For 20 crystals that contain copper, the table gives the bulk modulus and volume per atom calculated with PBEsol in VASP.

```
crystal              bulk modulus (GPa)  volume per atom (Å³)
AlCuTe2 (P3m1)                    55.01                 27.06
CuBi2 (I4/mcm)                    74.67                 23.32
In2Cu2SeS3 (C2)                   72.10                 21.57
AlInCu2S4 (P-3m1)                 73.63                 20.29
Cu2ZnSnS4 (I-42m)                 79.47                 19.43
CuAg2PS4 (I-4)                    75.58                 19.26
Zn3CuS4 (P-43m)                   80.99                 18.63
Ta2AlCu (P4/mmm)                 179.19                 15.47
Ti2CuAu (P4mm)                   154.75                 15.12
Al3Cu (P-3m1)                     96.44                 14.76
NbCu (P4/mmm)                    181.95                 14.64
InCu7O4 (C2/m)                    90.49                 13.94
AlCuPt (P3m1)                    168.86                 13.85
TaCu3 (Cu3Au type)               177.07                 13.36
Cu2Au (cubic Laves)              165.24                 13.23
NiCu2Hg (P4/mmm)                 157.03                 13.20
CuRh3 (P-6m2)                    253.38                 13.14
Cu5W (P6_322)                    192.19                 12.21
AlNi2Cu (P4/mmm)                 187.22                 11.16
TaCuO3 (R-3c)                    238.08                 10.95
```

- In most cases, the crystals whose volume per atom is larger have a lower bulk modulus.
- Not every pair follows this. For NbCu, the volume per atom is larger than for NiCu2Hg (14.64 Å³ against 13.20 Å³), but the bulk modulus is higher (181.95 GPa against 157.03 GPa).
- Another such case involves Ta2AlCu and InCu7O4. Although the volume per atom of Ta2AlCu (15.47 Å³) is larger than that of InCu7O4 (13.94 Å³), the bulk modulus of Ta2AlCu is higher, at 179.19 GPa compared with 90.49 GPa.
- The highest bulk modulus in the table belongs to CuRh3 (253.38 GPa), the lowest to AlCuTe2 (55.01 GPa).
- A mean bulk modulus of 76.35 GPa is found for the 5 crystals that contain sulfur, against 158.10 GPa for the others.